Crystals that contain cadmium: elastic constant C44 and elastic constant C13

The table lists elastic constant C44 and elastic constant C13 for 7 crystals that contain cadmium, calculated with bond-order in LAMMPS.

| crystal | C44 (GPa) | C13 (GPa) |
|---|---|---|
| Zn4CdTe5 (R3m) | 20 | 36 |
| ZnCdTe2 (P3m1) | 21 | 29 |
| Cd2TeSe (R3m) | 18 | 28 |
| Cd2TeSe (P3m1) | 19 | 28 |
| ZnCd4Te5 (R3m) | 16 | 26 |
| Cd5Te4Se (R3m) | 15 | 25 |
| CdTe (wurtzite) | 14 | 24 |

On the whole, the elastic constant C44 is higher where the elastic constant C13 is higher. Compared with ZnCdTe2, Zn4CdTe5 has the higher elastic constant C13 (36 GPa against 29 GPa), yet its elastic constant C44 of 20 GPa is lower than the 21 GPa of ZnCdTe2.